We calculated the Debye temperature and Poisson's ratio of 16 crystals of space group R3m that contain sulfur with PET-OMat-S in UPET 0.3.1, and the table summarizes the results.

| crystal | elastic Debye temperature (K) | Poisson's ratio |
|---|---|---|
| ZnSiCS | 638.2 | 0.2129 |
| LiCrSeS | 356.6 | 0.2595 |
| NaCrSeS | 344.6 | 0.2533 |
| KCrSeS | 333.6 | 0.2408 |
| Zn4SnS5 | 315.4 | 0.2933 |
| VCu3SeS3 | 293.0 | 0.2533 |
| Zn3CdHgS5 | 264.0 | 0.3182 |
| Sn4Se3S5 | 253.5 | 0.2259 |
| Zn3Hg2S5 | 243.2 | 0.3220 |
| Mg5Hg3Se4S4 | 208.1 | 0.3507 |
| Cd5Hg2TeS6 | 188.4 | 0.3496 |
| ZnCuTeS | 178.9 | 0.3999 |
| Ag4Bi4Se7S | 169.4 | 0.3609 |
| Rb4MoSeS3 | 147.7 | 0.2800 |
| Mn2TeS | 139.6 | 0.3871 |
| CdSnTeS | 136.4 | 0.3372 |

The Poisson's ratio and the Debye temperature tend to move in opposite directions here: a higher Poisson's ratio usually comes with a lower Debye temperature. The trend does not hold for LiCrSeS and Sn4Se3S5. The Poisson's ratio is 0.2595 for LiCrSeS and 0.2259 for Sn4Se3S5, while the Debye temperature is 356.6 K and 253.5 K respectively, so the Debye temperature of LiCrSeS is higher. ZnSiCS has the highest Debye temperature in the table (638.2 K), and CdSnTeS the lowest (136.4 K).